## The maximum atomic spin moment, distance to the site's neighbours and change in volume per atom of point defects in crystals that contain antimony from calculation

I ran PBEsol calculations in VASP for 9 point defects in crystals that contain antimony, and the table gives their maximum atomic spin moment, distance to the site's neighbours and change in volume per atom.

```
crystal      crystal structure                                                               defect  max. spin moment of an atom (μB)  mean distance to neighbours (Å)  change in volume (%)
MnPtSb                P4_2/mmc                                                               25% Cu                             3.979                             2.93                -1.252
SrMnSbF                 P4/nmm                                           Zn-doped, cell of 32 atoms                             3.620                             2.86                 0.301
RbMnSb                  P4/nmm  Mg-doped, −1.5% biaxial strain in the (001) plane, cell of 24 atoms                             3.815                             2.82                 0.520
Al2In2Sb3As               Pmm2                                                             12.5% Ti                             0.801                             2.69                -0.703
BaMn2Sb2                I4/mmm                                                               25% Mo                             3.465                             2.65                 1.271
VCoSb             half-Heusler                                           Ta-doped, cell of 24 atoms                             1.469                             2.47                 1.335
MnNiSb            half-Heusler                                           Ge-doped, cell of 24 atoms                             3.615                             2.45                -2.045
K5NaSb2O8                   P2                                                              6.25% N                             0.566                             2.19                 1.088
Na3SbO4                  P-43n                                           Ge-doped, cell of 32 atoms                             0.180                             1.77                -1.413
```

Of the crystals in the table, MnPtSb with 25% Cu has the largest maximum atomic spin moment, at 3.979 μB, and Ge-doped Na3SbO4 has the smallest maximum atomic spin moment, at 0.180 μB. Where the maximum atomic spin moment is larger, the distance to the site's neighbours is mostly larger too.

The tendency does not hold for Ge-doped MnNiSb and Al2In2Sb3As with 12.5% Ti. With 3.615 μB against 0.801 μB, Ge-doped MnNiSb has the larger maximum atomic spin moment, but its distance to the site's neighbours, 2.45 Å, is smaller than that of Al2In2Sb3As with 12.5% Ti, 2.69 Å. For the crystals that contain manganese, 5 in all, the mean maximum atomic spin moment comes to 3.699 μB, against 0.754 μB for the remaining ones.